We calculated volume per atom and density for 9 crystals of space group C2/m. The method was PBE, and the program was VASP. No calculation was needed for the mean atomic mass. The formula gives it.

```
crystal        mean atomic mass (u)  volume per atom (Å³)  density (g/cm³)
BaHfAu8Sb4                      170                 23.11             12.2
NiCuAg2Au4Sn4                   133                 19.76             11.2
Zn2Hg2PbO5                       82                 13.91              9.8
Li2Au3Cl6                        74                 24.83              5.0
Ba4TaGaO8                        66                 16.32              6.7
Al5Co2Ru3                        56                 12.85              7.2
Ba3Ti3O8                         49                 14.39              5.6
ZrSiGe4N8                        37                 10.65              5.8
TiO2                             27                 12.20              3.6
```

Where the mean atomic mass is higher, the volume per atom is usually larger too. NiCuAg2Au4Sn4 and Li2Au3Cl6 go against the tendency. The mean atomic mass is higher for NiCuAg2Au4Sn4, at 133 u against 74 u. Its volume per atom is still smaller, at 19.76 Å³ against 24.83 Å³.

The volume per atom ranges from 10.65 Å³ for ZrSiGe4N8 to 24.83 Å³ for Li2Au3Cl6. For the 3 crystals that contain gold, the mean volume per atom is 22.57 Å³. For the rest it is 13.39 Å³.